We used SIESTA 5.4.2 with PBE to calculate the maximum atomic spin moment and distance to the site's neighbours of 7 point defects in crystals that contain sulfur. The table shows what came out.

| crystal | crystal structure | defect | max. spin moment of an atom (μB) | mean distance to neighbours (Å) |
|---|---|---|---|---|
| CrCuS2 | R3m | Zn-doped, cell of 28 atoms | 2.859 | 2.610 |
| HfZnCu2S4 | I-4 | Co-doped, cell of 32 atoms | 1.765 | 2.279 |
| CdS2 | Pa-3 | 12.5% Cl | 0.615 | 2.747 |
| Zn2Cd2HgS5 | R3m | 6.67% Bi | 0.481 | 2.736 |
| GaInSeS | – | As-doped, sheet, cell of 36 atoms | 0.437 | 2.510 |
| SnSeS | C2 | As-doped, cell of 24 atoms | 0.400 | 2.744 |
| BPS4 | I-4 | Ge-doped, cell of 30 atoms | 0.165 | 2.427 |

The maximum atomic spin moment and the distance to the site's neighbours do not seem to be connected in any clear way here. The distance to the site's neighbours ranges from 2.279 Å for Co-doped HfZnCu2S4 up to 2.747 Å for CdS2 with 12.5% Cl.